### Computed formation energy and band gap of crystals of space group C2/c

For each of 13 crystals of space group C2/c, the formation energy and band gap were calculated with r2SCAN in VASP and entered in the table below.

| crystal | formation energy (eV/atom) | band gap (eV) |
|---|---|---|
| MgSiO3 | -3.1069 | 5.480 |
| LuTaO4 | -3.5513 | 4.553 |
| Li2ZrO3 | -3.0236 | 4.438 |
| LiNbO3 | -2.8035 | 4.056 |
| Na3BSeS2 | -1.0860 | 2.799 |
| SbO2 | -1.5747 | 2.741 |
| LaNbSe4 | -1.3914 | 0.284 |
| Zr2HfO | -1.5361 | 0.000 |
| MgZn2 | -0.0324 | 0.000 |
| AuSb4 | 0.0879 | 0.000 |
| ScPS2 | -0.9827 | 0.000 |
| ScBiS2 | -1.4255 | 0.000 |
| AgAuPt | -0.0127 | 0.000 |

The formation energy and the band gap broadly run against each other: crystals whose formation energy is higher mostly have a smaller band gap. An exception is Na3BSeS2: its formation energy is higher than that of Zr2HfO (-1.0860 eV/atom against -1.5361 eV/atom), yet its band gap is larger (2.799 eV against 0.000 eV). Averaged over the 6 crystals that contain oxygen, the band gap is 3.545 eV, against 0.440 eV for the others.